For 12 crystals that contain oxygen, the table gives the volume per atom and elastic constant C11 as calculated with r2SCAN+rVV10. The calculations were run in the unnamed code. The mean atomic mass follows from the formula of each crystal, so it is known before any calculation is run.

| crystal | structure | mean atomic mass (u) | volume per atom (Å³) | C11 (GPa) |
|---|---|---|---|---|
| GaBO3 | R-3c | 25.71 | 8.51 | 467 |
| Mg2ZrTiO6 | P4/mmm | 28.37 | 12.26 | 293 |
| AlGaCu2O4 | P-3m1 | 35.97 | 10.30 | 292 |
| Li2ZrWO6 | P4/m | 38.49 | 11.57 | 229 |
| ZnO | zinc blende | 40.69 | 11.69 | 179 |
| Mg3SnO | Pm-3m | 41.52 | 16.28 | 142 |
| SrHfAl2O6 | P4/mmm | 41.61 | 9.89 | 395 |
| SrSb2O6 | P-31m | 47.46 | 14.35 | 246 |
| Lu2Hf2O7 | Fd-3m | 74.45 | 12.54 | 349 |
| PtSO | P3m1 | 81.05 | 14.16 | 285 |
| BaHgO2 | R-3m | 92.48 | 23.38 | 64 |
| LaBiI2O2 | P4mm | 105.61 | 25.39 | 107 |

Of the crystals in the table, GaBO3 has the highest elastic constant C11, at 467 GPa, and BaHgO2 has the lowest, at 64 GPa. The volume per atom mostly runs against the elastic constant C11, so that a higher elastic constant C11 tends to come with a smaller volume per atom. One exception is Lu2Hf2O7 compared with Li2ZrWO6: its elastic constant C11 is higher, 349 GPa against 229 GPa, but its volume per atom of 12.54 Å³ is larger than the 11.57 Å³ of Li2ZrWO6.

Whether each of these crystals can be made is not something these calculations show, and some exist only on paper.